## Properties of films that contain aluminium: ionisation energy and electron affinity

Calculated values of ionisation energy and electron affinity are given below for 9 films that contain aluminium. All calculations were performed with LDA in GPAW. Structural relaxation had been carried out separately, with PBE, prior to these calculations.

| crystal | crystal structure | film | ionisation energy (eV) | electron affinity (eV) |
|---|---|---|---|---|
| KAlF4(100) | I-4m2 | 11.0 Å | 9.1 | 3.25 |
| GaAlN2(11-20) | P3m1 | 7.9 Å | 6.0 | 3.99 |
| AlGaInAs3(11-20) | P3m1 | 8.3 Å | 5.2 | 4.07 |
| AlGa2As2P(010) | Imm2 | 18.0 Å | 5.2 | 4.31 |
| GaAlP2(11-20) | P3m1 | 5.8 Å | 5.9 | 4.78 |
| Al3Ga2As5(100) | Imm2 | 6.1 Å | 5.4 | 5.12 |
| AlGaO3(11-20) | R3c | 9.9 Å | 7.4 | 5.35 |
| VAlO4(100) | I-4m2 | 3.7 Å | 8.1 | 5.38 |
| AlIn2Cu3O6(100) | C2/m | 21.4 Å | 5.9 | 5.90 |

The electron affinity is largest for AlIn2Cu3O6(100) and smallest for KAlF4(100), with values of 5.90 eV and 3.25 eV respectively. The electron affinity and the ionisation energy do not appear to be related in any clear way here. A mean electron affinity of 5.54 eV is found for the 3 crystals that contain oxygen. For the others, the mean is 4.25 eV.